## Minimum direct gap, electron affinity, surface energy and ionisation energy in a set of films with (100) faces

Here I have collected minimum direct gap, electron affinity, surface energy and ionisation energy for 12 films with (100) faces. All values were calculated with PBE, using VASP.

```
crystal	crystal structure	film	minimum direct gap (eV)	electron affinity (eV)	surface energy (J/m²)	ionisation energy (eV)
CeFeSi(100)	P4/nmm	4.0 Å	0.194	3.045	1.289	3.2
Li3PSe4(100)	I-42m	6.0 Å	1.949	3.314	0.334	5.2
AlIn4P5(100)	Imm2	4.1 Å	1.911	3.628	0.503	5.5
In3Sb2As(100)	I-4m2	4.6 Å	0.861	3.944	0.307	4.8
AlGa2SbAs2(100)	Imm2	4.2 Å	1.038	3.955	0.443	5.0
GaInSbAs(100)	Pmm2	10.9 Å	0.428	4.096	0.340	4.5
ZrTiO4(100)	P-42_1m	4.8 Å	3.575	4.168	0.731	7.7
Ga2BAs3(100)	Imm2	7.6 Å	0.571	4.344	0.545	4.9
HfSnO4(100)	C2/m	5.3 Å	1.692	4.481	1.164	6.0
Al3B2P5(100)	Imm2	7.2 Å	1.071	4.535	0.843	5.5
In2O3(100)	C2/m	12.9 Å	0.916	5.577	0.491	6.5
SnCO4(100)	I-4	4.8 Å	2.136	5.747	0.513	7.7
```

ZrTiO4(100) has the largest minimum direct gap here, at 3.575 eV, and CeFeSi(100) the smallest, at 0.194 eV. Broadly, a larger minimum direct gap comes with a higher ionisation energy in this table, although the pattern is not strict. Compare Li3PSe4(100) and In2O3(100): minimum direct gap 1.949 eV and 0.916 eV, ionisation energy 5.2 eV and 6.5 eV. Here the crystal with the larger minimum direct gap has the lower ionisation energy, against the trend. Averaged over the 4 crystals that contain oxygen, the minimum direct gap is 2.080 eV. For the rest it is 1.003 eV.